## Point defects in crystals that contain tungsten: defect formation energy and density of states near the Fermi level

Listed in this table are 9 point defects in crystals that contain tungsten, together with their defect formation energy and density of states near the Fermi level. All values were calculated with PBEsol using VASP 6.6.1.

| crystal | crystal structure | defect | defect formation energy (eV) | DOS within 0.4 eV of the Fermi level (states/eV per atom) |
|---|---|---|---|---|
| CuW | P4/mmm | Cu-on-W antisite, −3% biaxial strain in the (001) plane, cell of 32 atoms | −0.660 | 0.611 |
| W | bcc | N interstitial, cell of 33 atoms | 1.184 | 0.512 |
| W2As3 | C2/m | W vacancy (6-fold site), cell of 29 atoms | 1.471 | 0.408 |
| WSiC2 | P3m1 | C-on-Si antisite (site 2 of 2), cell of 32 atoms | 3.777 | 0.354 |
| WGe2 | I4/mmm | W-on-Ge antisite, cell of 27 atoms | 2.366 | 0.345 |
| TaWSi4 | Cmmm | W vacancy, cell of 35 atoms | 4.540 | 0.337 |
| WMo4C5 | Amm2 | C vacancy (site 1 of 3), cell of 29 atoms | 2.431 | 0.287 |
| Hf4WC5 | R-3m | Hf vacancy (site 1 of 2), cell of 29 atoms | 7.824 | 0.282 |
| WSiGe | Cmmm | Si-on-W antisite (next to 4 Ge and 6 Si), cell of 36 atoms | 4.055 | 0.275 |

The highest density of states near the Fermi level in the table belongs to the Cu-on-W antisite in CuW (0.611 states/eV per atom). The lowest is that of the Si-on-W antisite in WSiGe (0.275 states/eV per atom). In general, a higher density of states near the Fermi level is accompanied by a lower defect formation energy, though the relation is not strict. An exception is found in the C-on-Si antisite in WSiC2 and the W-on-Ge antisite in WGe2. The density of states near the Fermi level of the C-on-Si antisite in WSiC2 is higher (0.354 states/eV per atom against 0.345 states/eV per atom), but its defect formation energy, at 3.777 eV, is higher than that of the W-on-Ge antisite in WGe2, at 2.366 eV. The 3 crystals that contain carbon have a mean density of states near the Fermi level of 0.308 states/eV per atom, while the remaining crystals have a mean of 0.415 states/eV per atom.

The defects are neutral, and their energies refer to atoms exchanged with the pure elements.